Computed gap between filled and empty levels and maximum shift of a host atom of oxygen vacancies

We calculate the gap between filled and empty levels and maximum shift of a host atom of 11 oxygen vacancies with PBE, using the unnamed code, and collect the results in the table below.

| crystal | crystal structure | defect | gap between filled and empty levels (eV) | max. shift of a host atom (Å) |
|---|---|---|---|---|
| HfO2 | P2_1/c | O vacancy (3-fold site), cell of 23 atoms | 1.05 | 0.07 |
| ZrO2 | Pca2_1 | O vacancy (3-fold site), cell of 23 atoms | 0.87 | 0.08 |
| Mg3AlGaO6 | R3m | O vacancy (site 3 of 6), cell of 43 atoms | 1.31 | 0.13 |
| BaSr2Ti3O9 | P-3m1 | O vacancy (site 2 of 2), cell of 29 atoms | 0.00 | 0.19 |
| MgZn2O3 | Cm | O vacancy (site 4 of 6), cell of 35 atoms | 1.89 | 0.21 |
| YTaO4 | P2/c | O vacancy (3-fold site), cell of 23 atoms | 1.08 | 0.21 |
| MgZn4O5 | R3m | O vacancy (site 4 of 5), cell of 29 atoms | 1.19 | 0.25 |
| KBrO3 | R3m | O vacancy, cell of 44 atoms | 2.53 | 0.31 |
| AlCuO2 | P6_3/mmc | O vacancy, −2.4% biaxial strain in the (0001) plane, cell of 31 atoms | 1.68 | 0.37 |
| Ga3InO6 | R3 | O vacancy (site 2 of 2), cell of 39 atoms | 1.49 | 0.50 |
| HfGeO4 | Cmmm | O vacancy (next to 1 Ge and 2 Hf), cell of 23 atoms | 1.78 | 0.54 |

The maximum shift of a host atom and the gap between filled and empty levels tend to move together: where the maximum shift of a host atom is larger, the gap between filled and empty levels is usually larger too. The O vacancy in Ga3InO6 departs from this tendency. Its maximum shift of a host atom is larger than that of the O vacancy in MgZn2O3 (0.50 Å against 0.21 Å), but its gap between filled and empty levels is smaller (1.49 eV against 1.89 eV). The maximum shift of a host atom is largest for the O vacancy in HfGeO4, at 0.54 Å, and smallest for the O vacancy in HfO2, at 0.07 Å.